Below you'll find volume per atom and formation energy for 10 crystals that contain sulfur. These are calculated values (SevenNet-l3i5, run in SevenNet). The mean atomic mass isn't a calculated result. It follows directly from the formula.

```
crystal,structure,volume per atom (Å³),mean atomic mass (u),formation energy (eV/atom)
K2Pb2CS,P3m1,28.2,89.4,0.146
Pb5Te2S3,R-3m,30.2,138.7,-0.476
Pb5TeS4,I4/m,28.7,129.2,-0.492
ZnS,NiAs type,16.8,48.7,-0.515
Ta9Co2S6,P-62m,18.1,114.0,-0.761
Ba2Fe4Se3S3,Amm2,21.5,69.3,-0.916
TiS,WC type,14.9,40.0,-1.503
ErAgSO,I-4m2,17.9,80.8,-1.534
Ba2ZrTiS6,Pmm2,24.5,60.6,-1.705
NaYS2,R-3m,23.0,44.0,-1.861
```

The formation energy ranges from -1.861 eV/atom for NaYS2 up to 0.146 eV/atom for K2Pb2CS. As a rule, a higher formation energy goes along with a higher mean atomic mass in this table, though it doesn't hold for every pair. One exception is ZnS compared with ErAgSO: the formation energy of ZnS is higher (-0.515 eV/atom against -1.534 eV/atom), but its mean atomic mass is lower, at 48.7 u against 80.8 u.